**Calculated elastic constant C13, density and transverse speed of sound of crystals of space group P-6m2**

We have now completed PET-OMAD-S calculations in UPET for 14 crystals of space group P-6m2, and the table below gives the resulting elastic constant C13, density and transverse speed of sound for each of them.

| crystal | C13 (GPa) | density (g/cm³) | transverse speed of sound (km/s) |
|---|---|---|---|
| NiCu3 | 98.97 | 9.387 | 2.6 |
| Zr4AlIn | 47.02 | 6.734 | 2.6 |
| HfRuWC | 170.00 | 14.551 | 2.6 |
| BaAlGe | 20.30 | 4.764 | 2.7 |
| TiRuWC | 169.82 | 11.518 | 2.8 |
| Ta6AlGeC4 | 178.55 | 13.141 | 2.9 |
| NiRh3 | 188.05 | 11.905 | 3.1 |
| SiGe | 34.11 | 3.943 | 3.4 |
| HfVN2 | 157.06 | 10.867 | 3.6 |
| Nb2SiC | 117.45 | 6.909 | 3.8 |
| Zr3HfN4 | 115.32 | 9.068 | 4.0 |
| ZrMoC2 | 165.07 | 7.854 | 4.4 |
| HfTi7S8 | 89.93 | 5.459 | 4.4 |
| TiNb2N3 | 143.29 | 7.417 | 4.8 |

- The table suggests that a higher density goes, more often than not, with a higher elastic constant C13.
- This tendency does not hold everywhere. NiCu3 has a higher density than TiNb2N3 (9.387 g/cm³ against 7.417 g/cm³), yet its elastic constant C13 of 98.97 GPa is lower than the 143.29 GPa of TiNb2N3.
- The mean elastic constant C13 of the 5 crystals that contain carbon is 160.18 GPa. The crystals that remain have a mean elastic constant C13 of 99.34 GPa.
- The highest elastic constant C13 in the table belongs to NiRh3 (188.05 GPa), and the lowest to BaAlGe (20.30 GPa).